Below are calculated values of the Fermi velocity, mean nearest-neighbour distance, density and band gap for 6 crystals of space group Fm-3m, obtained with r2SCAN in the unnamed code.

```
crystal,mean Fermi velocity (×10⁵ m/s),mean nearest-neighbour distance (Å),density (g/cm³),band gap (eV)
AlAg3,13.867,2.789,8.718,0.000
AlCu3,12.237,2.504,7.471,0.000
YMg3,6.820,3.167,2.748,0.000
YSn3,6.520,3.295,6.710,0.000
Cu3Pt,7.969,2.537,12.739,0.000
Au3Bi,11.048,2.993,16.091,0.000
```

As a rule, though not in every case, the crystals with a higher Fermi velocity are those with a smaller mean nearest-neighbour distance. A counterexample is AlAg3, whose Fermi velocity (13.867 ×10⁵ m/s) is higher than that of AlCu3 (12.237 ×10⁵ m/s) but whose mean nearest-neighbour distance (2.789 Å) is larger than the value for AlCu3 (2.504 Å). At one end of the range sits YSn3, whose mean nearest-neighbour distance is 3.295 Å, and at the other end sits AlCu3, with 2.504 Å.